## Elastic constant C12, minimum optical phonon frequency, formation energy and volume per atom of crystals of space group P-62m

The table lists the elastic constant C12, minimum optical phonon frequency, formation energy and volume per atom of 10 crystals of space group P-62m. All values were calculated with PBEsol in VASP 6.6.1.

```
crystal  C12 (GPa)  min. optical phonon at Γ (cm⁻¹)  formation energy (eV/atom)  volume per atom (Å³)
ThCs2F6         37                               40                     -3.6145                  18.9
ScPdSi          79                               91                     -1.0387                  16.0
ZrTiSi          76                              163                     -0.8557                  17.2
HfTiSi          81                              120                     -0.8114                  16.7
CaCuP           56                              101                     -0.7841                  16.8
PdPtSi         211                               52                     -0.7710                  14.2
Pt2Si          239                               47                     -0.6691                  14.4
LiRuP          125                              169                     -0.6459                  12.4
TaPdSi         155                               79                     -0.6120                  14.8
Pt5Mo          221                               78                     -0.1878                  15.0
```

There is a trend in the table. Crystals with a higher elastic constant C12 tend to have a smaller volume per atom. Pt5Mo and LiRuP go against this trend. The elastic constant C12 of Pt5Mo is higher (221 GPa against 125 GPa). But its volume per atom is larger (15.0 Å³ against 12.4 Å³).